### Calculated effective electron mass and minimum direct gap of crystals of space group Pnma

For this exercise we computed the effective electron mass and minimum direct gap of 6 crystals of space group Pnma with LDA, using VASP, and collected the results in the following table. The crystal structures used here had been relaxed beforehand with PBE. The mean atomic mass is included for comparison. It follows from the formula rather than from any calculation.

| crystal | mean atomic mass (u) | electron mass (mₑ) | minimum direct gap (eV) |
|---|---|---|---|
| PbAs2S4 | 69.33 | 0.2 | 0.9 |
| In2SiO5 | 42.21 | 0.3 | 2.0 |
| Ga2SiO5 | 30.94 | 0.3 | 3.1 |
| CsAlH4 | 27.32 | 1.0 | 4.7 |
| TiO2 | 26.62 | 2.4 | 3.0 |
| Al2SiO5 | 20.26 | 0.4 | 5.0 |

Crystals with a higher mean atomic mass tend to have a smaller effective electron mass. You can see an exception in CsAlH4 and Al2SiO5: CsAlH4 has the higher mean atomic mass of the two, 27.32 u compared with 20.26 u, and still its effective electron mass (1.0 mₑ) is larger than that of Al2SiO5 (0.4 mₑ).